Listed in this table are 11 crystals that contain strontium, together with their transverse speed of sound, volume per atom and bulk modulus. All values were calculated with SevenNet-l3i5 using SevenNet.

```
crystal             structure  transverse speed of sound (km/s)  volume per atom (Å³)  bulk modulus (GPa)
Sr4Li4AlSn3              P3m1                               2.0                  28.8               26.40
SrS                 rock salt                               2.7                  27.9               47.72
SrRuSe3      cubic perovskite                               0.9                  25.6               60.83
SrNb2C2                  P2/m                               1.9                  17.9               98.60
Sr2ZrHfO6                P4mm                               3.3                  14.6              144.67
BaSrHf2O6              Pmc2_1                               3.5                  14.4              150.42
BaSr2Hf3O9              P-3m1                               3.5                  14.4              161.51
Ba2SrNb3O9               Cmmm                               3.5                  14.1              168.18
Ba2SrNb3O9             P4/mmm                               3.5                  14.1              167.56
SrTiO3                    R3m                               2.9                  12.4              120.31
SrMgC2O6               Pmc2_1                               2.7                  11.7               61.84
```

SrRuSe3 and SrMgC2O6 have nearly the same bulk modulus (60.83 GPa and 61.84 GPa) but clearly different values of transverse speed of sound (0.9 km/s and 2.7 km/s). Taken as a whole, the table shows a higher transverse speed of sound for crystals whose bulk modulus is higher.

An exception is found in SrNb2C2 and SrS. The bulk modulus of SrNb2C2 is higher (98.60 GPa against 47.72 GPa), but its transverse speed of sound, at 1.9 km/s, is lower than that of SrS, at 2.7 km/s. Averaged over the 7 crystals that contain oxygen, the transverse speed of sound amounts to 3.3 km/s. For the others, the average is 1.9 km/s. It should be borne in mind that such calculations do not establish whether all these crystals can be made. Some of them are purely hypothetical.